This section collects lattice parameter a, minimum direct gap and density for 14 crystals with the cubic perovskite structure. The values are results of MS2 calculations carried out with GPAW 26.7.0.

| crystal | a (Å) | minimum direct gap (eV) | density (g/cm³) |
|---|---|---|---|
| SrSiO3 | 3.6698 | 3.92 | 5.500 |
| SrTiO3 | 3.9150 | 2.64 | 5.078 |
| BaTiO3 | 4.0002 | 2.28 | 6.050 |
| KMgF3 | 3.9959 | 8.08 | 3.134 |
| CsCaF3 | 4.5355 | 7.65 | 4.093 |
| CaTiO3 | 3.8634 | 2.81 | 3.915 |
| NaCaF3 | 4.4083 | 5.52 | 2.327 |
| PbZrO3 | 4.1455 | 2.40 | 8.075 |
| KZnF3 | 4.0650 | 5.88 | 3.992 |
| HfSnO3 | 4.1135 | 1.74 | 8.235 |
| CaHfO3 | 4.0857 | 4.34 | 6.490 |
| KCdF3 | 4.4002 | 5.18 | 4.064 |
| BaZrO3 | 4.1983 | 3.77 | 6.206 |
| SrSnO3 | 4.0607 | 2.68 | 6.307 |

Of all entries, NaCaF3 shows the lowest density, 2.327 g/cm³, and HfSnO3 the highest, 8.235 g/cm³. There is a general tendency for the minimum direct gap to be smaller in crystals whose density is higher. Not every pair follows the rule. For CaHfO3 the density is 6.490 g/cm³ and for SrTiO3 it is 5.078 g/cm³, yet the minimum direct gap of CaHfO3 (4.34 eV) is larger than that of SrTiO3 (2.64 eV). CaTiO3 and KZnF3 have nearly the same density (3.915 g/cm³ and 3.992 g/cm³), but their minimum direct gap differs clearly: 2.81 eV against 5.88 eV.